### The density and mean nearest-neighbour distance of crystals of space group C2/m that contain oxygen

The table lists the density and mean nearest-neighbour distance of 11 crystals of space group C2/m that contain oxygen, calculated with MACE-MPA-0 in MACE 0.3.16. Unlike the other columns, the mean atomic mass needs no calculation. The formula gives it.

| crystal | density (g/cm³) | mean atomic mass (u) | mean nearest-neighbour distance (Å) |
|---|---|---|---|
| Sr2HfSnO6 | 6.85 | 56.8 | 2.169 |
| Mg3ZnCd2O6 | 5.73 | 38.3 | 2.137 |
| Sr2RuSnO6 | 6.14 | 49.1 | 2.131 |
| Zr2HfTiO8 | 5.94 | 44.7 | 2.035 |
| TiNb3O8 | 5.29 | 37.9 | 2.025 |
| HfNbV2O8 | 5.95 | 41.8 | 2.016 |
| ScTaO4 | 5.71 | 48.3 | 1.953 |
| ZrV3O8 | 4.66 | 31.0 | 1.942 |
| HfV3O8 | 5.79 | 38.3 | 1.941 |
| Hf2Ge3O10 | 7.36 | 49.0 | 1.930 |
| Sr2SO5 | 3.69 | 35.9 | 1.793 |

Now compare mean atomic mass and density. Crystals with a higher mean atomic mass mostly have a higher density as well. This is a tendency, not a strict rule. Not every pair follows the trend. For ScTaO4 the mean atomic mass is 48.3 u and the density is 5.71 g/cm³. For HfNbV2O8 they are 41.8 u and 5.95 g/cm³. So ScTaO4 has the higher mean atomic mass, but its density is lower. Compare ScTaO4 and HfNbV2O8. The atoms of ScTaO4 are heavier, yet ScTaO4 is less dense. The volume per atom settles it: 14.041 Å³ for ScTaO4, 11.658 Å³ for HfNbV2O8.